The following table reports calculated values of the band gaps for 17 crystals that contain oxygen, obtained at the r2SCAN+D3(BJ) level in VASP 6.6.1. The structures had been optimised beforehand with PBE+D3(BJ), a different method from that of the present calculations. The column of mean atomic masses derives from the formulas and not from the calculations.

```
crystal	structure	band gap (eV)	mean atomic mass (u)
CuSn3O4	P4mm	0.000	60.5
Li2Ag4O3	P-3m1	0.000	54.8
AlAgSeO	Pmm2	0.000	57.5
GaCuO2	P3m1	0.000	41.3
Ga2CdSnO6	P-3m1	0.000	46.7
GaCuO2	Pna2_1	0.227	41.3
MgSn5O6	P4mm	0.603	59.5
Sb2CO5	Imm2	1.280	41.9
ZnSnO2	P4/nmm	1.502	54.0
MgSnO2	P4/nmm	1.696	43.8
MgSnO2	P4mm	1.746	43.8
Ge2CO2	I-4m2	1.854	37.9
SnO2	CdI2 type	2.276	50.2
MgZnH4O4	P2/m	3.725	15.8
LiBH8O7	P-1	4.630	8.1
NaH4C3N3O4	P-1	5.068	11.3
MgH2O2	P-3m1	5.230	11.7
```

In most of these crystals a higher mean atomic mass is matched by a smaller band gap, although this holds as a tendency rather than a rule. A counterexample is provided by ZnSnO2, whose mean atomic mass is higher than that of GaCuO2 (P3m1) (54.0 u against 41.3 u) while its band gap is larger (1.502 eV against 0.000 eV).